We calculate the minimum direct gaps of 9 crystals of two elements. We use evGW0@r2SCAN and run the calculations in VASP. The table below shows the results. The geometries are those relaxed with r2SCAN, not with the method used for the values. We list the mean atomic mass for comparison. It comes from the formula, not from the calculations.

<table>
<tr><th>crystal</th><th>structure</th><th>mean atomic mass (u)</th><th>minimum direct gap (eV)</th></tr>
<tr><td>AuP2</td><td>P2_1/c</td><td>86.3</td><td>0.432</td></tr>
<tr><td>Ag2Te</td><td>Cmcm</td><td>114.4</td><td>0.981</td></tr>
<tr><td>AgP2</td><td>P2_1/c</td><td>56.6</td><td>1.202</td></tr>
<tr><td>In2O3</td><td>C2/m</td><td>55.5</td><td>2.458</td></tr>
<tr><td>ZnTe</td><td>zinc blende</td><td>96.5</td><td>2.548</td></tr>
<tr><td>SiC</td><td>P4_2/mnm</td><td>20.0</td><td>4.023</td></tr>
<tr><td>MgO</td><td>P4_2/mnm</td><td>20.2</td><td>6.229</td></tr>
<tr><td>MgO</td><td>rock salt</td><td>20.2</td><td>8.188</td></tr>
<tr><td>Al2O3</td><td>R-3c</td><td>20.4</td><td>9.598</td></tr>
</table>

The minimum direct gap of Al2O3 is 9.598 eV. This is the largest value here. The smallest value belongs to AuP2, at 0.432 eV. The minimum direct gap and the mean atomic mass tend to move in opposite directions. A larger minimum direct gap usually goes with a lower mean atomic mass. An exception is Al2O3 against SiC. Its minimum direct gap is larger (9.598 eV against 4.023 eV), yet its mean atomic mass is higher (20.4 u against 20.0 u). The 4 crystals that contain oxygen have a mean minimum direct gap of 6.618 eV. The others have a mean of 1.837 eV.